Calculations with PBEsol in Quantum ESPRESSO 7.5 supply the lattice parameter a and minimum optical phonon frequency of 9 crystals with the Heusler structure, which the following table sets side by side.

```
crystal  a (Å)  min. optical phonon at Γ (cm⁻¹)
Sr2AuAs  7.506                               64
YTlAu2   6.953                               70
Li2MgPb  6.739                              132
MgInAg2  6.636                               87
MgZnAg2  6.374                              101
Ti2PtMo  6.210                              186
Al2CuAg  6.151                               96
MgZnCu2  5.970                              127
Ni2AgGe  5.879                              158
```

Where the lattice parameter a is larger, the minimum optical phonon frequency tends to be lower. Compare Li2MgPb with Al2CuAg. The lattice parameter a is larger for Li2MgPb, 6.739 Å against 6.151 Å, and still the minimum optical phonon frequency of Li2MgPb is higher: 132 cm⁻¹ against 96 cm⁻¹. No crystal here has a lattice parameter a above that of Sr2AuAs, 7.506 Å, and none falls below that of Ni2AgGe, 5.879 Å. Ti2PtMo and Al2CuAg have nearly the same lattice parameter a, 6.210 Å and 6.151 Å, but clearly different minimum optical phonon frequencies, 186 cm⁻¹ and 96 cm⁻¹.